### Table of formation energy and density of states near the Fermi level for crystals that contain lanthanum

The table below gives calculated formation energy and density of states near the Fermi level for 14 crystals that contain lanthanum, obtained with PBE as implemented in VASP. Unlike the other columns, the mean atomic mass comes straight from the composition and involves no calculation of the crystal.

| crystal | formation energy (eV/atom) | mean atomic mass (u) | DOS within 0.2 eV of the Fermi level (states/eV per atom) |
|---|---|---|---|
| LaNi3Pb2 (P6/mmm) | −0.006 | 121.6 | 1.132 |
| LaAg3Si2 (P6/mmm) | −0.125 | 86.4 | 0.483 |
| LaNbInC (P6_3mc) | −0.293 | 89.7 | 0.743 |
| La2Ga2SbAsP2 (Pmm2) | −0.461 | 84.5 | 0.244 |
| LaSmCrGa6 (F-43m) | −0.461 | 84.4 | 1.256 |
| La2MnCoSi2 (P-4m2) | −0.593 | 74.6 | 0.916 |
| BaLaZn2Ge2 (P-6m2) | −0.596 | 92.0 | 0.439 |
| LaPd2Sn (P4/mmm) | −0.660 | 117.6 | 0.535 |
| LaSiGe (I-4m2) | −0.667 | 79.9 | 0.434 |
| LaNiSi2 (Cmcm) | −0.818 | 63.4 | 0.446 |
| La2AlFeSe6 (P4/mmm) | −0.964 | 83.4 | 0.735 |
| LaTiRu2O6 (R3) | −1.997 | 48.5 | 0.555 |
| La2MnCoO6 (R-3) | −2.484 | 48.8 | 0.544 |
| La2VMnO6 (Fm-3m) | −2.686 | 48.0 | 0.870 |

At −0.006 eV/atom, the formation energy of LaNi3Pb2 is the highest in the table, whereas that of La2VMnO6, at −2.686 eV/atom, is the lowest. In most cases, the entries with a higher formation energy are also those with a higher mean atomic mass. La2Ga2SbAsP2 and LaPd2Sn go against this tendency. The formation energy of La2Ga2SbAsP2 is higher (−0.461 eV/atom compared with −0.660 eV/atom), but its mean atomic mass, at 84.5 u, is lower than the 117.6 u of LaPd2Sn. Likewise, LaSmCrGa6 has a higher formation energy than BaLaZn2Ge2 (−0.461 eV/atom versus −0.596 eV/atom), whilst its mean atomic mass is lower (84.4 u versus 92.0 u). For LaPd2Sn and LaSiGe, the formation energy is much the same, −0.660 eV/atom as against −0.667 eV/atom. The mean atomic mass is not: 117.6 u for LaPd2Sn and 79.9 u for LaSiGe. Not every crystal in this data set has necessarily been made. The calculations do not settle that question, and some entries are purely theoretical.